Table of maximum zone-centre phonon frequency without LO shift and bulk modulus: crystals of space group I4mm

The following table gives maximum zone-centre phonon frequency without LO shift and bulk modulus for 13 crystals of space group I4mm. These are calculated values, obtained with MACE at the MACE-MPA-0+D3(BJ) level.

| crystal | max. phonon at Γ, no LO shift (cm⁻¹) | bulk modulus (GPa) |
|---|---|---|
| Sr3HfGeO7 | 716 | 140.65 |
| Sc3AlGaN5 | 701 | 211.48 |
| Y2Sc2InN5 | 627 | 179.87 |
| YGaPbO4 | 624 | 137.82 |
| Y2Sc4InN7 | 621 | 184.38 |
| BaLaGaO4 | 571 | 131.84 |
| MgSn7O8 | 571 | 59.31 |
| ScBiSeO2 | 500 | 73.12 |
| Na2InAgO2 | 495 | 41.30 |
| ScBiTeO2 | 475 | 92.08 |
| ZnSn7O8 | 457 | 55.94 |
| Ba2Ca2BiAsS | 370 | 35.91 |
| MgSnS2 | 320 | 59.44 |

The data suggest that the maximum zone-centre phonon frequency without LO shift is generally higher for crystals with a higher bulk modulus. This does not hold for every pair. ScBiTeO2 has the higher bulk modulus (92.08 GPa against 59.31 GPa for MgSn7O8), yet its maximum zone-centre phonon frequency without LO shift is lower: 475 cm⁻¹ against 571 cm⁻¹.